Computed lattice parameter b, effective hole mass and electronic permittivity across crystals of space group Cmm2

Calculations with PBE in VASP 6.6.1 provided the lattice parameter b, effective hole mass and electronic permittivity of 7 crystals of space group Cmm2, which are summarized in the table below.

```
crystal      b (Å)  hole mass (mₑ)  electronic relative permittivity
NbCu3Se2S2   8.109             0.7                              6.77
Sc2Al3In3N8  6.760             0.8                              6.39
ZrHfTi2O8    6.746             2.5                              6.20
Zr2HfSiO8    6.684             2.3                              4.81
Hf2SiSnO8    6.661             2.0                              4.49
Zr2TiSiO8    6.627             2.5                              5.46
Zr2SiGeO8    6.558             2.2                              4.82
```

Among these crystals, NbCu3Se2S2 has the highest electronic permittivity (6.77), while Hf2SiSnO8 has the lowest (4.49). When the crystals are compared pairwise, the one with the larger lattice parameter b mostly has the higher electronic permittivity too. Not every pair follows the rule. For Zr2HfSiO8 the lattice parameter b is 6.684 Å and for Zr2TiSiO8 it is 6.627 Å, yet the electronic permittivity of Zr2HfSiO8 (4.81) is lower than that of Zr2TiSiO8 (5.46).